Below are calculated values for 12 crystals that contain arsenic. The table gives the band gaps, computed with HSE03 in VASP. The crystal structures were relaxed beforehand with another method, PBE. The calculations do not give the mean atomic mass. It is derived from the formula of each crystal.

\begin{tabular}{lrr}
\hline
crystal & mean atomic mass (u) & band gap (eV) \\
\hline
Al3SbAsP (Imm2) & 51 & 1.6 \\
AlIn3As4 (P3m1) & 84 & 0.5 \\
In5As2P3 (I-4m2) & 82 & 0.6 \\
Al2GaAsP2 (P3m1) & 43 & 2.0 \\
Al4SbAs2P (Pmm2) & 51 & 1.2 \\
Li6BiAs (P4/mmm) & 41 & 0.8 \\
Al3Sb2As (P3m1) & 67 & 0.7 \\
AsPS4 (I-4) & 39 & 1.3 \\
RbHg4As3 (P4/mmm) & 139 & 0.0 \\
AlIn2Sb2As (P3m1) & 96 & 0.0 \\
RuAs2 (Pnnm) & 84 & 0.9 \\
GaIn3As4 (P-43m) & 89 & 0.2 \\
\hline
\end{tabular}

Of the crystals in the table, 5 contain phosphorus. They average 1.3 eV in band gap. The remaining crystals average 0.4 eV. Crystals with a higher mean atomic mass mostly have a smaller band gap. An exception to the trend: Al3SbAsP has a higher mean atomic mass than Li6BiAs (51 u against 41 u), but a larger band gap (1.6 eV against 0.8 eV).